Below are the outward shift of the neighbours, density of states near the Fermi level and defect formation energy of 7 point defects in crystals that contain tin. All values come from calculations with PBEsol in GPAW.

| crystal | crystal structure | defect | mean outward shift of neighbours (Å) | DOS within 0.4 eV of the Fermi level (states/eV per atom) | defect formation energy (eV) |
|---|---|---|---|---|---|
| Si2Ge3Sn | P3m1 | Sn-on-Si antisite (site 1 of 2), cell of 24 atoms | 0.1 | 0.1 | 0.040 |
| FeRu2Sn | Heusler | Sn vacancy, cell of 31 atoms | -0.2 | 0.9 | 3.661 |
| Si5Ge4Sn3C4 | P3m1 | C vacancy (site 1 of 4), cell of 47 atoms | -0.1 | 0.2 | -0.021 |
| Ge7Sn | Amm2 | Sn-on-Ge antisite (site 5 of 5), cell of 32 atoms | 0.1 | 0.1 | 0.018 |
| MgCu4Sn | F-43m | Mg vacancy, cell of 23 atoms | 0.0 | 0.3 | 1.822 |
| Nb2SnC | P6_3/mmc | C-on-Sn antisite, cell of 32 atoms | 0.0 | 0.5 | 2.993 |
| SnGeSiC | P3m1 | Sn vacancy, cell of 35 atoms | 0.3 | 0.2 | 3.284 |

The outward shift of the neighbours ranges from -0.2 Å for the Sn vacancy in FeRu2Sn to 0.3 Å for the Sn vacancy in SnGeSiC. There is a general trend in the table. When the outward shift of the neighbours is larger, the density of states near the Fermi level is in most cases lower.

Compare the Mg vacancy in MgCu4Sn with the C vacancy in Si5Ge4Sn3C4: the outward shift of the neighbours is larger for the Mg vacancy in MgCu4Sn (0.0 Å) than for the C vacancy in Si5Ge4Sn3C4 (-0.1 Å), while the density of states near the Fermi level of the Mg vacancy in MgCu4Sn (0.3 states/eV per atom) is higher than that of the C vacancy in Si5Ge4Sn3C4 (0.2 states/eV per atom). This is an exception to the tendency. If we take only the 4 crystals that contain germanium, the mean outward shift of the neighbours is 0.1 Å. The crystals outside this group give a mean of -0.1 Å.

Defect energies here are for neutral defects, with atoms exchanged with the pure elements.